We ran PET-OMAD-S in UPET on 14 crystals that contain sulfur. What came out is the density, formation energy and volume per atom you see in the table. The mean atomic mass is just the formula, worked out. No calculation needed.

| crystal | density (g/cm³) | formation energy (eV/atom) | volume per atom (Å³) | mean atomic mass (u) |
|---|---|---|---|---|
| SnPbTeS (Pmmn) | 7.12 | −0.3996 | 28.295 | 121 |
| Tl2BiSbS4 (C2/m) | 7.09 | −0.3863 | 25.389 | 108 |
| Li2TlCuS2 (P-6m2) | 5.33 | −0.3001 | 17.955 | 58 |
| Cd2SeS (I2_12_12_1) | 5.29 | −0.5958 | 26.369 | 84 |
| Zn2Cd4Se3S3 (Pc) | 5.17 | −0.6222 | 24.439 | 76 |
| AgBS2 (I-42d) | 4.84 | −0.2957 | 15.672 | 46 |
| Ga4Cu2P2SeS3 (C2) | 4.59 | −0.5131 | 19.385 | 54 |
| ZnBe3Se2S2 (I4/mmm) | 4.51 | −0.4018 | 14.465 | 39 |
| Zr3HfS8 (C222) | 4.33 | −1.4947 | 22.657 | 59 |
| In3CuTe2S3 (P-62m) | 4.26 | −0.1471 | 32.881 | 84 |
| Mg4Cd4TeSe3S4 (Imm2) | 4.15 | −0.9014 | 26.028 | 65 |
| MgCdSeS (Pmm2) | 4.07 | −0.9505 | 25.293 | 62 |
| RbInS2 (I-42d) | 3.70 | −0.9220 | 29.678 | 66 |
| Mg4Te2SeS (Amm2) | 3.38 | −1.0376 | 28.491 | 58 |

Put the mean atomic mass next to the volume per atom. Mostly, when one goes up, so does the other. The trend isn't perfect. Compare Zn2Cd4Se3S3 with Mg4Te2SeS. Mean atomic mass: 76 u and 58 u. Volume per atom: 24.439 Å³ and 28.491 Å³. So Zn2Cd4Se3S3 has the higher mean atomic mass, but its volume per atom is smaller. Another exception is Tl2BiSbS4 and RbInS2. Of the two, Tl2BiSbS4 has the higher mean atomic mass, 108 u to 66 u. Yet the volume per atom of Tl2BiSbS4 is smaller, 25.389 Å³ to 29.678 Å³.